### Films that contain copper: density of states near the Fermi level and net spin moment per atom

Each row of the table is one of 11 films that contain copper, and the columns give the density of states near the Fermi level and net spin moment per atom. All values come from calculations with r2SCAN, run in VASP 6.6.1. Before these calculations, all structures were relaxed with a different method, PBEsol.

| crystal | crystal structure | film | DOS within 0.2 eV of the Fermi level (states/eV per atom) | net moment per atom (μB) |
|---|---|---|---|---|
| Ni2CuPt(001) | – | 8 Å, Pt at the surface | 0.956 | 0.40 |
| NiCu(001) | C2/m | 12.7 Å | 0.919 | 0.25 |
| Co2NiCu2(001) | Immm | 18.6 Å | 0.820 | 0.85 |
| Ni2Cu3(110) | I4/mmm | 5.3 Å | 0.814 | 0.19 |
| CoNiCu(010) | Imm2 | 8.8 Å | 0.795 | 0.85 |
| CoCuPt(11-20) | P3m1 | 4.0 Å | 0.772 | 0.84 |
| CoCu(100) | C2/m | 16.2 Å | 0.598 | 0.89 |
| AlCoCu(110) | half-Heusler | 5.8 Å | 0.547 | 0.49 |
| AlCo2Cu2(110) | Imm2 | 4.1 Å | 0.532 | 0.71 |
| MnAl2Cu(110) | P4/mmm | 5.9 Å | 0.471 | 0.76 |
| CoCu2(100) | I4/mmm | 3.7 Å | 0.439 | 0.66 |

There is no clear connection between the density of states near the Fermi level and the net spin moment per atom among these crystals. The mean density of states near the Fermi level is 0.861 states/eV per atom for the 5 crystals that contain nickel and 0.560 states/eV per atom for all the others.